# A table of crystals of space group P6/mmm: density of states near the Fermi level, volume per atom and lattice parameter c

For each of 6 crystals of space group P6/mmm, the table gives the density of states near the Fermi level, volume per atom and lattice parameter c, computed with r2SCAN+D3(BJ)-ATM using the unnamed code.

```json
[
  {"crystal": "VB2", "DOS within 0.2 eV of the Fermi level (states/eV per atom)": 0.4, "volume per atom (Å³)": 7.69, "c (Å)": 3.004},
  {"crystal": "AlB2", "DOS within 0.2 eV of the Fermi level (states/eV per atom)": 0.1, "volume per atom (Å³)": 8.37, "c (Å)": 3.252},
  {"crystal": "SrB2", "DOS within 0.2 eV of the Fermi level (states/eV per atom)": 0.4, "volume per atom (Å³)": 13.83, "c (Å)": 4.411},
  {"crystal": "SrSi2", "DOS within 0.2 eV of the Fermi level (states/eV per atom)": 0.5, "volume per atom (Å³)": 22.34, "c (Å)": 4.666},
  {"crystal": "SrGe2", "DOS within 0.2 eV of the Fermi level (states/eV per atom)": 0.4, "volume per atom (Å³)": 25.22, "c (Å)": 4.473},
  {"crystal": "SrGa2", "DOS within 0.2 eV of the Fermi level (states/eV per atom)": 0.4, "volume per atom (Å³)": 25.33, "c (Å)": 4.746}
]
```

SrGa2 has the largest lattice parameter c in the table, 4.746 Å, and VB2 the smallest lattice parameter c, 3.004 Å. Where the volume per atom is larger, the lattice parameter c is usually larger as well. One pair that breaks the pattern is SrGe2 and SrSi2. Although SrGe2 has a larger volume per atom (25.22 Å³, compared with 22.34 Å³ for SrSi2), its lattice parameter c is smaller (4.473 Å, compared with 4.666 Å). Averaged over the 3 crystals that contain boron, the lattice parameter c is 3.556 Å. For the others, it is 4.628 Å.